**Computed mean nearest-neighbour distance and maximum atomic spin moment of crystals that contain titanium**

The mean nearest-neighbour distance and maximum atomic spin moment shown here for 9 crystals that contain titanium were obtained by calculation, with PBEsol as the method and CP2K as the program. The mean atomic mass is not a calculated result. It follows directly from the formula.

```json
[
  {"crystal": "HfTiSi", "structure": "half-Heusler", "mean nearest-neighbour distance (Å)": 2.7050, "max. spin moment of an atom (μB)": 1.8, "mean atomic mass (u)": 85},
  {"crystal": "TiAl2Pt", "structure": "Heusler", "mean nearest-neighbour distance (Å)": 2.6829, "max. spin moment of an atom (μB)": 2.0, "mean atomic mass (u)": 74},
  {"crystal": "CsTiCl3", "structure": "cubic perovskite", "mean nearest-neighbour distance (Å)": 2.7249, "max. spin moment of an atom (μB)": 2.0, "mean atomic mass (u)": 57},
  {"crystal": "ZrTiCoSi2", "structure": "I-4m2", "mean nearest-neighbour distance (Å)": 2.4668, "max. spin moment of an atom (μB)": 0.7, "mean atomic mass (u)": 51},
  {"crystal": "TiAlCu2", "structure": "P4/mmm", "mean nearest-neighbour distance (Å)": 2.5760, "max. spin moment of an atom (μB)": 0.7, "mean atomic mass (u)": 50},
  {"crystal": "Ti3Mn", "structure": "Cu3Au type", "mean nearest-neighbour distance (Å)": 2.7996, "max. spin moment of an atom (μB)": 3.0, "mean atomic mass (u)": 50},
  {"crystal": "Ti3WO8", "structure": "C222", "mean nearest-neighbour distance (Å)": 1.9314, "max. spin moment of an atom (μB)": 0.4, "mean atomic mass (u)": 38},
  {"crystal": "Ti4Al7Co", "structure": "Pmmm", "mean nearest-neighbour distance (Å)": 2.7016, "max. spin moment of an atom (μB)": 1.1, "mean atomic mass (u)": 37},
  {"crystal": "TiClF3", "structure": "cubic perovskite", "mean nearest-neighbour distance (Å)": 2.1442, "max. spin moment of an atom (μB)": 0.0, "mean atomic mass (u)": 28}
]
```

The largest maximum atomic spin moment in the table belongs to Ti3Mn, at 3.0 μB, and the smallest to TiClF3, at 0.0 μB. On the whole, crystals with a larger mean nearest-neighbour distance also have a larger maximum atomic spin moment, though the pattern is not without exceptions. The tendency does not always hold. For HfTiSi the mean nearest-neighbour distance is 2.7050 Å, for TiAl2Pt it is 2.6829 Å. The maximum atomic spin moment of HfTiSi is 1.8 μB, which is smaller than the 2.0 μB of TiAl2Pt.